Electron affinity and minimum direct gap in films with (010) faces

This table holds electron affinity and minimum direct gap of 19 films with (010) faces. Each value is an r2SCAN result from GPAW. All crystals were relaxed with PBE first.

| crystal | crystal structure | film | electron affinity (eV) | minimum direct gap (eV) |
|---|---|---|---|---|
| SiGe5(010) | Imm2 | 18.2 Å, H-capped | 3.8 | 1.12 |
| HfSnO4(010) | P2_1/m | 7.0 Å | 4.1 | 3.47 |
| AlGaSbAs(010) | Cm | 4.2 Å | 3.7 | 1.91 |
| Ga3AlN4(010) | Cm | 6.4 Å | 3.7 | 2.43 |
| AlIn4As5(010) | Cm | 6.5 Å | 4.5 | 1.09 |
| AlGa5As6(010) | Cm | 18.3 Å | 4.1 | 1.21 |
| LiBC5(010) | Amm2 | 11.5 Å | 5.0 | 1.24 |
| AlGa2N3(010) | Imm2 | 4.8 Å | 4.0 | 2.26 |
| Al2Ga2InAs5(010) | Cm | 6.2 Å | 4.7 | 1.06 |
| Ga5SbAs4(010) | Cm | 4.1 Å | 3.8 | 1.91 |
| Si3GeSn2(010) | Cm | 4.1 Å, H-capped | 3.1 | 2.04 |
| GaAlP2(010) | Pmc2_1 | 13.4 Å | 4.1 | 1.97 |
| HfTiS4(010) | Pc | 18.6 Å | 5.4 | 1.00 |
| Cu2SnS3(010) | Cc | 5.8 Å | 4.8 | 0.42 |
| Al5Ga5In5As9P6(010) | – | 10 Å, P at the surface | 4.2 | 1.32 |
| B5P3N2(010) | Imm2 | 14.8 Å | 5.2 | 1.05 |
| Li2ZrO3(010) | C2/c | 13.6 Å | 2.2 | 3.46 |
| Ga3As2P(010) | Imm2 | 6.0 Å | 4.8 | 1.14 |
| AlGaInAs3(010) | – | 10 Å, As at the surface | 4.1 | 1.31 |

Electron affinity and minimum direct gap tend to move in opposite directions. A larger electron affinity usually comes with a smaller minimum direct gap. HfSnO4(010) and AlGaSbAs(010) go against this. HfSnO4(010) has the larger electron affinity (4.1 eV against 3.7 eV), yet its minimum direct gap is larger: 3.47 eV against 1.91 eV. The same break shows for Al5Ga5In5As9P6(010) against SiGe5(010). With the larger electron affinity, 4.2 eV against 3.8 eV, Al5Ga5In5As9P6(010) still has a minimum direct gap that is larger, 1.32 eV against 1.12 eV. Of all entries, HfSnO4(010) shows the largest minimum direct gap (3.47 eV) and Cu2SnS3(010) the smallest (0.42 eV).